This report covers 10 point defects in crystals that contain nitrogen. Their gap between filled and empty levels and maximum atomic spin moment were obtained from WC calculations carried out with GPAW 26.7.0. Before these calculations, the structures had already been relaxed with PBE.

| crystal | crystal structure | defect | gap between filled and empty levels (eV) | max. spin moment of an atom (μB) |
|---|---|---|---|---|
| Ge3N4 | P31c | Ge vacancy (site 2 of 2), cell of 27 atoms | 0.000 | 0.332 |
| AlGaInN3 | Pmm2 | In vacancy (site 2 of 2), cell of 23 atoms | 0.121 | 0.249 |
| GaN | wurtzite | Ga vacancy, cell of 35 atoms | 0.103 | 0.244 |
| Si3N4 | P6_3/m | C-doped, cell of 28 atoms | 0.306 | 0.238 |
| Si3Ge3N8 | P-6 | C-doped, cell of 42 atoms | 0.649 | 0.237 |
| Al2Ga3InN6 | Cm | Al vacancy (site 1 of 2), cell of 35 atoms | 0.083 | 0.237 |
| Al5GaN6 | P31m | C-doped, cell of 36 atoms | 0.022 | 0.181 |
| SiGeN2O | P2_1 | Sb-doped, cell of 30 atoms | 0.293 | 0.179 |
| Hf3Si3N8 | R3 | N vacancy (next to 2 Si), cell of 27 atoms | 0.241 | 0.101 |
| ZnGeN2 | R3m | Ge-on-Zn antisite, cell of 28 atoms | 0.000 | 0.000 |

We looked for a trend between the gap between filled and empty levels and the maximum atomic spin moment here and found none worth stating. The Ge vacancy in Ge3N4 has the largest maximum atomic spin moment in the table, at 0.332 μB, and the Ge-on-Zn antisite in ZnGeN2 has the smallest maximum atomic spin moment, at 0.000 μB.